## Substitution energy, change in volume per atom and distance to the site's neighbours of point defects in crystals that contain titanium

Using MACE at the MACE-MPA-0 level, we have calculated the substitution energy, change in volume per atom and distance to the site's neighbours of 6 point defects in crystals that contain titanium, and the table below sets them side by side.

| crystal | crystal structure | defect | substitution energy (eV) | change in volume (%) | mean distance to neighbours (Å) |
|---|---|---|---|---|---|
| Ti2SnC | P6_3/mmc | In-doped, +1.6% biaxial strain in the (0001) plane, cell of 32 atoms | 0.25 | 0.3 | 3.087 |
| TiMoC | P3m1 | S-doped, cell of 27 atoms | 1.02 | 2.4 | 2.278 |
| Ti4NbRu5 | P4/m | Ta-doped, cell of 30 atoms | 0.82 | 0.5 | 2.694 |
| TiSi | Pnma | Al-doped, cell of 32 atoms | 0.92 | 0.7 | 2.619 |
| Zr2HfTiN4 | P2/m | Mo-doped, cell of 32 atoms | 2.60 | -1.0 | 2.281 |
| TiO2 | Pbca | Sb-doped, cell of 48 atoms | 5.43 | 1.1 | 2.012 |

The substitution energy is highest for Sb-doped TiO2, where it reaches 5.43 eV, and lowest for In-doped Ti2SnC, where it comes to 0.25 eV. The table suggests that the substitution energy generally runs against the distance to the site's neighbours: crystals whose distance to the site's neighbours is larger mostly have a substitution energy that is lower. The tendency does not hold for Mo-doped Zr2HfTiN4 and S-doped TiMoC. With a larger distance to the site's neighbours (2.281 Å against 2.278 Å), Mo-doped Zr2HfTiN4 still has a higher substitution energy (2.60 eV against 1.02 eV).

Here the defects are neutral, and any atoms added or removed are exchanged with the pure elements when computing their energies.